For 11 crystals that contain lithium, effective electron mass, volume per atom and minimum direct gap were calculated with LDA, using SIESTA. The results are tabulated below. Mean atomic mass is not a calculated result. It follows from the formula.

| crystal | structure | mean atomic mass (u) | electron mass (mₑ) | volume per atom (Å³) | minimum direct gap (eV) |
|---|---|---|---|---|---|
| NaLi5Sb2 | P3m1 | 38 | 0.3 | 20.02 | 1.5 |
| Li2TaNbO6 | P4/mmm | 38 | 0.4 | 11.88 | 1.9 |
| Li2PdH4 | I4/mmm | 18 | 0.3 | 8.69 | 2.0 |
| NaLiBi2O6 | R3 | 54 | 0.5 | 12.44 | 0.6 |
| Li5AlTeN2 | P4/mmm | 24 | 0.2 | 14.64 | 0.5 |
| Li4PCl | R-3m | 16 | 0.3 | 17.13 | 0.6 |
| Li8SnO6 | R-3 | 18 | 0.6 | 8.57 | 4.1 |
| Li5SbO5 | C2/m | 21 | 0.6 | 9.64 | 3.1 |
| Li8PbO6 | R-3 | 24 | 0.7 | 9.08 | 2.5 |
| BaLiAs | P-6m2 | 73 | 0.1 | 25.55 | 0.6 |
| LiHS | Pmc2_1 | 13 | 0.4 | 14.48 | 3.0 |

Of all entries, Li8SnO6 shows the largest minimum direct gap (4.1 eV) and Li5AlTeN2 the smallest (0.5 eV). The table shows a tendency for effective electron mass to follow minimum direct gap. Crystals with a larger minimum direct gap mostly have a larger effective electron mass. Li2PdH4 and NaLiBi2O6 go against this tendency. Li2PdH4 has the larger minimum direct gap (2.0 eV against 0.6 eV), yet its effective electron mass is smaller: 0.3 mₑ against 0.5 mₑ.